## Chlorine-doped crystals that contain oxygen: distance to the site's neighbours, change in volume per atom and maximum gap near the Fermi level

Listed below are 10 chlorine-doped crystals that contain oxygen together with their distance to the site's neighbours, change in volume per atom and maximum gap near the Fermi level. All values were obtained from PBEsol calculations performed in VASP.

| crystal | crystal structure | defect | mean distance to neighbours (Å) | change in volume (%) | max. gap near the Fermi level (eV) |
|---|---|---|---|---|---|
| MgO | rock salt | Cl-doped, cell of 32 atoms | 2.3584 | 7.8 | 4.069 |
| MgZnO2 | P3m1 | Cl-doped, cell of 36 atoms | 2.4588 | 4.4 | 1.075 |
| SrLi2Nb2O7 | Cmcm | Cl-doped, cell of 24 atoms | 2.4804 | 6.1 | 2.170 |
| SnO2 | P4_2/mnm | Cl-doped, cell of 24 atoms | 2.4723 | 6.4 | 0.346 |
| ZnSiO3 | Imm2 | Cl-doped, cell of 30 atoms | 2.1206 | 7.2 | 1.884 |
| MgZn3O4 | P3m1 | Cl-doped, cell of 32 atoms | 2.3639 | 4.4 | 0.978 |
| AlInO3 | R-3 | Cl-doped, cell of 40 atoms | 2.3460 | 4.1 | 2.208 |
| TiSiO4 | Cmmm | Cl-doped, cell of 24 atoms | 2.2284 | 4.7 | 1.060 |
| BaZrO3 | I4/mcm | Cl-doped, cell of 30 atoms | 2.4972 | 3.3 | 2.941 |
| Pb2CBr2O3 | P4/mbm | Cl-doped, cell of 32 atoms | 3.4986 | -0.9 | 2.792 |

Values of the maximum gap near the Fermi level lie between 0.346 eV, for Cl-doped SnO2, and 4.069 eV, for Cl-doped MgO. The values of the distance to the site's neighbours and of the maximum gap near the Fermi level appear unrelated across these crystals. Cl-doped MgO and Cl-doped MgZn3O4 have nearly the same distance to the site's neighbours (2.3584 Å and 2.3639 Å) but clearly different values of the maximum gap near the Fermi level (4.069 eV and 0.978 eV).